Here we look at 19 crystals of space group Imm2 that contain silicon. Their lattice parameter a and band gap, as listed below, are results of calculations with LDA, performed in VASP 6.6.1.

```
crystal	a (Å)	band gap (eV)
Hf3Si3N8	5.6769	1.51
Si3Ge3N8	5.6035	2.14
Si4GeSn5	4.2301	0.28
SiSn	4.1717	0.00
Si2GeSn2	4.1198	0.00
Si2Ge3Sn	4.0149	0.18
SiGe9	3.9821	0.21
Si5Sn	3.9417	0.21
SiGe	3.9082	0.35
Si5Ge	3.8493	0.43
Si3Ge	3.8459	0.26
Si2Ge2PbC	3.8290	0.00
CoNiPtSi6	3.8271	0.00
CoNiIrSi6	3.8091	0.00
ZrSi2Ge2C	3.8020	0.00
CoNiOsSi6	3.7932	0.00
CoNiRuSi6	3.7717	0.00
Si2Ge2SnC	3.7665	0.00
Si4GeC	3.5644	0.00
```

Among these crystals, the lattice parameter a is largest for Hf3Si3N8 and smallest for Si4GeC, with values of 5.6769 Å and 3.5644 Å respectively. When we compare lattice parameter a and band gap, we find that the two tend to rise together: a larger lattice parameter a mostly goes with a larger band gap. The trend does not hold for SiSn and Si3Ge. Although the lattice parameter a of SiSn is larger (4.1717 Å compared with 3.8459 Å), its band gap of 0.00 eV is smaller than the 0.26 eV of Si3Ge. One more exception can be observed. Here Si2GeSn2 shows a larger lattice parameter a than Si5Ge, with 4.1198 Å against 3.8493 Å, while the band gap of Si2GeSn2 (0.00 eV) is smaller than that of Si5Ge (0.43 eV).